Each row of the table is one of 10 crystals of space group P4/mmm. The minimum direct gap and formation energy are given for each. The calculations used r2SCAN and were run in VASP.

| crystal | minimum direct gap (eV) | formation energy (eV/atom) |
|---|---|---|
| MgTiAl2O6 | 1.10 | -2.66 |
| CsBe4P3 | 1.21 | -0.46 |
| ScAl2GaN4 | 1.23 | -1.24 |
| LuMgNO | 1.32 | -2.42 |
| CsMg4P3 | 1.86 | -0.81 |
| Sr3HfTi2O9 | 2.57 | -3.56 |
| ZrHfPb2O6 | 2.88 | -2.79 |
| TaO2F | 2.97 | -3.14 |
| SrZr2PbO6 | 3.59 | -3.15 |
| KYHf2O6 | 3.99 | -3.53 |

In this set, CsBe4P3 has the highest formation energy: -0.46 eV/atom. Sr3HfTi2O9 lies at the other end, with -3.56 eV/atom. The formation energy and the minimum direct gap tend to move in opposite directions in this table. A crystal with a higher formation energy will most often have a smaller minimum direct gap. A few may break the pattern. Not every pair follows the trend. For CsMg4P3 the formation energy is -0.81 eV/atom and the minimum direct gap is 1.86 eV. For MgTiAl2O6 they are -2.66 eV/atom and 1.10 eV. So CsMg4P3 has the higher formation energy, but its minimum direct gap is larger. Look also at TaO2F and Sr3HfTi2O9. Here TaO2F has the higher formation energy of the two, with -3.14 eV/atom against -3.56 eV/atom. Still, its minimum direct gap of 2.97 eV is larger than the 2.57 eV found for Sr3HfTi2O9.